Table of maximum shift of a host atom, maximum gap near the Fermi level and maximum atomic spin moment for point defects in crystals that contain silver

We calculate the maximum shift of a host atom, maximum gap near the Fermi level and maximum atomic spin moment of 14 point defects in crystals that contain silver with PBEsol in VASP, and the table below gives the results.

| crystal | crystal structure | defect | max. shift of a host atom (Å) | max. gap near the Fermi level (eV) | max. spin moment of an atom (μB) |
|---|---|---|---|---|---|
| AgReO4 | I4_1/a | Ag vacancy, cell of 23 atoms | 0.3 | 2.119 | 0.203 |
| AgCNO | R3m | H interstitial, cell of 33 atoms | 0.3 | 1.411 | 0.291 |
| LiAgCl2 | R-3m | Cl vacancy, cell of 27 atoms | 0.8 | 2.041 | 0.108 |
| Cs2AgSbCl6 | Fm-3m | Cl vacancy, cell of 29 atoms | 0.3 | 0.669 | 0.280 |
| MgAg2SiS4 | I-4 | Si-on-S antisite, cell of 32 atoms | 0.2 | 0.397 | 0.342 |
| Li3Ag3BrCl5 | P3m1 | Ag vacancy (site 2 of 3), cell of 35 atoms | 0.3 | 1.585 | 0.091 |
| AgPS3 | C2/m | P vacancy, cell of 29 atoms | 1.7 | 0.943 | 0.146 |
| YAgO2 | P6_3/mmc | Ag vacancy, cell of 31 atoms | 0.1 | 2.805 | 0.082 |
| TaAgO3 | R-3c | Ta vacancy, cell of 39 atoms | 1.0 | 1.389 | 0.312 |
| AgHF2 | R-3m | H vacancy, cell of 31 atoms | 0.5 | 1.405 | 0.116 |
| Na6LiAgS4 | C2/m | Na vacancy (4-fold site), cell of 23 atoms | 0.8 | 2.344 | 0.178 |
| Cs2ScAgCl6 | Fm-3m | Cl vacancy, cell of 29 atoms | 1.3 | 1.522 | 0.224 |
| LiTa2AgO6 | R3 | Ag vacancy, cell of 39 atoms | 0.1 | 2.343 | 0.159 |
| Ag5IO6 | R-3c | O interstitial, cell of 25 atoms | 1.1 | 0.221 | 0.527 |

The Ag vacancy in YAgO2 gives the smallest maximum atomic spin moment we find in this table, 0.082 μB, while the O interstitial in Ag5IO6 gives the largest maximum atomic spin moment, 0.527 μB. Crystals with a larger maximum atomic spin moment mostly have a smaller maximum gap near the Fermi level. The tendency does not hold for the Ag vacancy in AgReO4 and the H vacancy in AgHF2. Although the Ag vacancy in AgReO4 has the larger maximum atomic spin moment of the two, 0.203 μB against 0.116 μB, its maximum gap near the Fermi level of 2.119 eV is larger than the 1.405 eV of the H vacancy in AgHF2. Likewise, the Na vacancy in Na6LiAgS4 shows the larger maximum atomic spin moment (0.178 μB, compared with 0.091 μB for the Ag vacancy in Li3Ag3BrCl5), while its maximum gap near the Fermi level is larger: 2.344 eV against 1.585 eV for the Ag vacancy in Li3Ag3BrCl5. We split the table into the 4 crystals that contain lithium and the others. The mean maximum atomic spin moment is 0.134 μB for the first group and 0.252 μB for the second.